In this table, 8 crystals that contain potassium appear with their effective electron mass, mean nearest-neighbour distance, density and formation energy. None of the numbers were measured. All were calculated with r2SCAN+D4 in VASP.

```
crystal               electron mass (mₑ)  mean nearest-neighbour distance (Å)  density (g/cm³)  formation energy (eV/atom)
CsKTe (half-Heusler)                0.33                                 3.73            3.119                      −1.171
K2IBr (P4/mmm)                      0.33                                 3.54            3.385                      −1.926
CsKS (half-Heusler)                 0.37                                 3.39            2.829                      −1.216
K4Br3Cl (Im-3m)                     0.36                                 3.39            2.996                      −2.094
K4BrCl3 (Im-3m)                     0.39                                 3.30            2.575                      −2.165
K4ICl3 (Pm-3m)                      0.42                                 3.26            2.330                      −2.107
K4SeS (R-3m)                        0.36                                 3.22            2.086                      −1.275
KN3 (R-3m)                          1.05                                 1.59            1.692                      −0.239
```

Sorting by effective electron mass brings out a trend: the density is mostly lower where the effective electron mass is larger, even if not in every case. One exception is K4BrCl3: its effective electron mass is larger than that of K4SeS (0.39 mₑ against 0.36 mₑ), yet its density is higher, at 2.575 g/cm³ against 2.086 g/cm³.